### Tin-doped crystals, calculated change in volume per atom, distance to the site's neighbours and substitution energy

MACE calculations with MACE-MPA-0 gave the change in volume per atom, distance to the site's neighbours and substitution energy of the 20 tin-doped crystals tabulated below.

```
crystal,crystal structure,defect,change in volume (%),mean distance to neighbours (Å),substitution energy (eV)
Cu3AsSe4,I-42m,"Sn-doped, cell of 32 atoms",1.0,2.60,-1.09
Zn3GaInO6,R3m,"Sn-doped, cell of 44 atoms",0.0,2.14,0.11
Y2InN3,I4/mmm,"Sn-doped, cell of 30 atoms",0.3,2.30,0.22
InN,zinc blende,"Sn-doped, cell of 32 atoms",-0.2,2.11,0.26
InS,Pnnm,"Sn-doped, cell of 32 atoms",0.7,2.64,0.31
In2SbAs,R3m,"Sn-doped, cell of 28 atoms",0.0,2.79,0.41
LiInTe2,I-42d,"Sn-doped, cell of 32 atoms",0.2,2.85,0.63
InCuTe2,I-42d,"Sn-doped, cell of 32 atoms",0.4,2.93,0.66
ScAlInN3,P3m1,"Sn-doped, cell of 24 atoms",-0.4,2.26,0.68
GaIn3SbP3,R3m,"Sn-doped, cell of 32 atoms",1.5,2.66,0.81
Ga3AlAs4,P3m1,"Sn-doped, cell of 32 atoms",0.9,2.63,1.03
AlCu,C2/m,"Sn-doped, cell of 30 atoms",2.3,2.81,1.14
Ga4AsP3,R3m,"Sn-doped, cell of 32 atoms",2.3,2.56,1.54
AlPt2,Pnma,"Sn-doped, cell of 24 atoms",2.1,2.77,1.72
Cs2AlAgCl6,Fm-3m,"Sn-doped, cell of 40 atoms",5.7,2.76,1.73
GaAlN2,R3m,"Sn-doped, cell of 28 atoms",3.1,2.08,1.77
Al4Ga4As3P5,Cm,"Sn-doped, cell of 32 atoms",2.1,2.59,1.78
Ti2CuS4,spinel,"Sn-doped, cell of 28 atoms",1.9,2.60,2.70
TaNb3N4,P-6m2,"Sn-doped, cell of 32 atoms",1.1,2.30,4.85
Al2SiO5,Pnnm,"Sn-doped, cell of 32 atoms",3.4,2.11,5.06
```

The largest change in volume per atom belongs to Sn-doped Cs2AlAgCl6 (5.7 %), the smallest change in volume per atom to Sn-doped ScAlInN3 (-0.4 %). As a rule, the substitution energy is higher where the change in volume per atom is larger.

Sn-doped Cu3AsSe4 is an exception: its change in volume per atom is larger than that of Sn-doped ScAlInN3 (1.0 % against -0.4 %), yet its substitution energy is lower (-1.09 eV against 0.68 eV). Mean change in volume per atom: 0.3 % for the 9 crystals that contain indium, 2.4 % for the rest.